The maximum gap near the Fermi level and defect formation energy of 8 point defects in crystals that contain antimony were calculated with r2SCAN+D3(BJ) in the unnamed code, and the results are collected in the following table.

| crystal | crystal structure | defect | max. gap near the Fermi level (eV) | defect formation energy (eV) |
|---|---|---|---|---|
| Mg3Sb2 | P-3m1 | Mg vacancy (6-fold site), cell of 44 atoms | 0.561 | 2.227 |
| Al4GaSbAs4 | R3m | Ga interstitial, cell of 41 atoms | 0.995 | 2.623 |
| BiSb3Te5Se | R3m | Sb vacancy (site 3 of 3), cell of 29 atoms | 0.675 | 1.760 |
| Bi3SbTe6 | R3m | Te interstitial, cell of 31 atoms | 0.495 | 1.671 |
| KBi2SbO6 | R3 | Bi vacancy (site 1 of 2), cell of 39 atoms | 1.877 | 4.954 |
| Sb6Te4Se4S | Cm | S interstitial, cell of 31 atoms | 0.381 | 0.974 |
| Bi2Sb4Te9 | Cm | Bi vacancy (site 2 of 2), cell of 29 atoms | 0.282 | 1.950 |
| BiSb5Te9 | Cm | Sb-on-Te antisite (site 9 of 9), cell of 30 atoms | 0.358 | 0.858 |

A higher defect formation energy is, for most entries, accompanied by a larger maximum gap near the Fermi level. One exception concerns the Bi vacancy in Bi2Sb4Te9 and the Te interstitial in Bi3SbTe6. The defect formation energy is higher for the Bi vacancy in Bi2Sb4Te9 (1.950 eV) than for the Te interstitial in Bi3SbTe6 (1.671 eV), whereas the maximum gap near the Fermi level is smaller for the Bi vacancy in Bi2Sb4Te9 (0.282 eV) than for the Te interstitial in Bi3SbTe6 (0.495 eV). No crystal in the table exceeds the maximum gap near the Fermi level of the Bi vacancy in KBi2SbO6 (1.877 eV), and none falls below that of the Bi vacancy in Bi2Sb4Te9 (0.282 eV).